For 7 crystals of space group P6_3/mmc, the degree of spin polarisation near the Fermi level and density of states near the Fermi level were calculated with LDA, using GPAW, and are listed in the table. Before these calculations, all structures were relaxed with r2SCAN. The mean atomic mass is not a result of the calculations. It follows directly from the formula.

```
crystal,degree of spin polarisation (%),DOS within 0.2 eV of the Fermi level (states/eV per atom),mean atomic mass (u)
CsCoCl3,100,0.9,59.6
RbFeCl3,100,1.2,49.5
CoCu3,71,1.2,62.4
Mn3Ge,22,1.6,59.4
CoNi3,78,1.6,58.8
Co2Sn,59,1.8,78.9
InCo2,70,2.0,77.6
```

On the whole, the density of states near the Fermi level and the degree of spin polarisation near the Fermi level move in opposite directions: a higher density of states near the Fermi level mostly goes with a lower degree of spin polarisation near the Fermi level. One exception is InCo2. Its density of states near the Fermi level of 2.0 states/eV per atom is higher than the 1.6 states/eV per atom of Mn3Ge, but its degree of spin polarisation near the Fermi level, 70 %, is higher than that of Mn3Ge, 22 %.